# The maximum zone-centre phonon frequency without LO shift, minimum direct gap and minimum optical phonon frequency of crystals that contain zinc

Collected here are the maximum zone-centre phonon frequency without LO shift, minimum direct gap and minimum optical phonon frequency of 14 crystals that contain zinc, as obtained from PBEsol calculations in VASP 6.6.1. Unlike the other columns, the mean atomic mass is not calculated but follows directly from the formula.

```
crystal,"max. phonon at Γ, no LO shift (cm⁻¹)",minimum direct gap (eV),min. optical phonon at Γ (cm⁻¹),mean atomic mass (u)
Zn4HgTe5 (R3m),195.2,0.417,20.7,110
Zn2CdSe3 (P3m1),226.8,0.719,35.4,80
Zn3HgSe4 (P3m1),232.1,0.186,23.9,89
Zn5CdSe6 (P3m1),241.6,0.845,26.9,76
MgZn2Se3 (Imm2),292.6,1.605,63.1,65
MgZnSe2 (P6_3mc),328.0,1.560,34.0,62
CaZn2N2 (P-3m1),450.5,0.765,152.8,40
Ca2ZnO3 (P-3m1),516.1,3.247,89.2,32
CaZn3O4 (Amm2),585.5,1.191,50.1,38
ZnBeHgS3 (P3m1),588.8,0.913,31.1,62
Mg6ZnO7 (R-3m),681.6,3.470,92.3,23
ZnAlGaO4 (R3m),724.7,1.885,102.1,32
ZnGa4CdO8 (F-43m),737.3,2.017,125.8,42
TiZn2GeO6 (R3),743.3,2.902,102.8,35
```

On the whole, a larger minimum direct gap goes with a lower mean atomic mass in this table. Against this trend, MgZn2Se3 has a larger minimum direct gap than CaZn2N2 (1.605 eV and 0.765 eV), but a mean atomic mass that is higher, 65 u as opposed to 40 u.